Summary: density, lattice parameter a and formation energy of crystals of space group P4mm that contain oxygen

For 12 crystals of space group P4mm that contain oxygen I computed the density, lattice parameter a and formation energy with SevenNet-0+D3(BJ) in SevenNet. The table gives the results. The mean atomic mass is not a calculated result but follows from the formula.

<table>
<tr><th>crystal</th><th>density (g/cm³)</th><th>a (Å)</th><th>formation energy (eV/atom)</th><th>mean atomic mass (u)</th></tr>
<tr><td>Ba2ZrTiO6</td><td>5.97</td><td>5.791</td><td>−3.289</td><td>50.97</td></tr>
<tr><td>K2TaNbO6</td><td>5.69</td><td>5.676</td><td>−2.654</td><td>44.80</td></tr>
<tr><td>BaTaNO2</td><td>8.57</td><td>4.091</td><td>−2.450</td><td>72.86</td></tr>
<tr><td>SrTaNO2</td><td>7.82</td><td>4.016</td><td>−2.476</td><td>62.91</td></tr>
<tr><td>BaTi2PbO6</td><td>6.99</td><td>3.962</td><td>−2.809</td><td>53.63</td></tr>
<tr><td>BaSrTi2O6</td><td>5.51</td><td>3.953</td><td>−3.249</td><td>41.67</td></tr>
<tr><td>LiNbSb2O6</td><td>5.00</td><td>3.933</td><td>−1.701</td><td>43.94</td></tr>
<tr><td>NaNbSb2O6</td><td>5.16</td><td>3.916</td><td>−1.696</td><td>45.54</td></tr>
<tr><td>SrZrI2O2</td><td>5.68</td><td>3.845</td><td>−2.582</td><td>77.44</td></tr>
<tr><td>MgSn5O6</td><td>5.65</td><td>3.843</td><td>−1.535</td><td>59.49</td></tr>
<tr><td>KNbSb2O6</td><td>4.79</td><td>3.825</td><td>−1.708</td><td>47.15</td></tr>
<tr><td>CaZrI2O2</td><td>5.33</td><td>3.794</td><td>−2.610</td><td>69.52</td></tr>
</table>

The density ranges from 4.79 g/cm³ for KNbSb2O6 to 8.57 g/cm³ for BaTaNO2. As a tendency, I see a higher density in the crystals whose lattice parameter a is larger.

One exception is LiNbSb2O6: its lattice parameter a is larger than that of MgSn5O6 (3.933 Å against 3.843 Å), yet its density is lower (5.00 g/cm³ against 5.65 g/cm³). Ba2ZrTiO6 and BaTaNO2 are a further exception: Ba2ZrTiO6 has the larger lattice parameter a (5.791 Å against 4.091 Å), yet its density is lower than that of BaTaNO2 (5.97 g/cm³ against 8.57 g/cm³). Averaged over the 3 crystals that contain tantalum, the density is 7.36 g/cm³, against 5.56 g/cm³ for the rest. With a lattice parameter a of 4.016 Å for SrTaNO2 and 3.953 Å for BaSrTi2O6, the two are close, yet the density differs clearly: 7.82 g/cm³ against 5.51 g/cm³. Along LiNbSb2O6 5.00 g/cm³, NaNbSb2O6 5.16 g/cm³, KNbSb2O6 4.79 g/cm³, one element goes down a group of the periodic table, and the density rises at some steps and falls at others.